Minimum direct gaps of crystals that contain zinc

We calculated the minimum direct gaps for 15 crystals that contain zinc, using HSE06 in VASP, and collected the results in the table that follows. The geometries used here come from an earlier relaxation with r2SCAN. The mean atomic mass isn't a result of the calculations. It follows directly from the formula.

| crystal | structure | mean atomic mass (u) | minimum direct gap (eV) |
|---|---|---|---|
| ZnPb2Te2Se | P3m1 | 135.7 | 1.4 |
| ZnAg2GeTe2Se2 | P1 | 95.9 | 1.1 |
| ZnCd3Se4 | P3m1 | 89.8 | 1.6 |
| Mg3ZnTe4 | Cmmm | 81.1 | 1.0 |
| Zn4TeSe3 | P3m1 | 78.3 | 1.5 |
| Mg2ZnCdSe4 | P3m1 | 67.8 | 2.4 |
| Zn2SeS | P-4m2 | 60.4 | 2.8 |
| La2ZnNiO6 | R-3 | 49.8 | 2.6 |
| ZnO | wurtzite | 40.7 | 2.5 |
| Mg2Zn2CdO5 | R3m | 37.2 | 2.1 |
| MgZn3O4 | Pmmm | 35.6 | 3.2 |
| MgZn3O4 | Pmc2_1 | 35.6 | 3.0 |
| Mg2Zn5O7 | R3m | 34.8 | 2.7 |
| MgZn2O3 | Cmc2_1 | 33.8 | 3.1 |
| Mg2ZnO3 | P-3m1 | 27.0 | 5.1 |

Mg2ZnO3 comes out with the largest minimum direct gap in the table, 5.1 eV, while Mg3ZnTe4 has the smallest, 1.0 eV. On the whole, the larger the minimum direct gap, the lower the mean atomic mass, as a rule rather than without fail. Compare Zn2SeS with Mg2Zn2CdO5. The minimum direct gap is larger for Zn2SeS (2.8 eV against 2.1 eV), but the mean atomic mass of Zn2SeS is higher (60.4 u against 37.2 u).

Whether all of these crystals can be made is not something this kind of calculation shows, and some of them exist only on paper.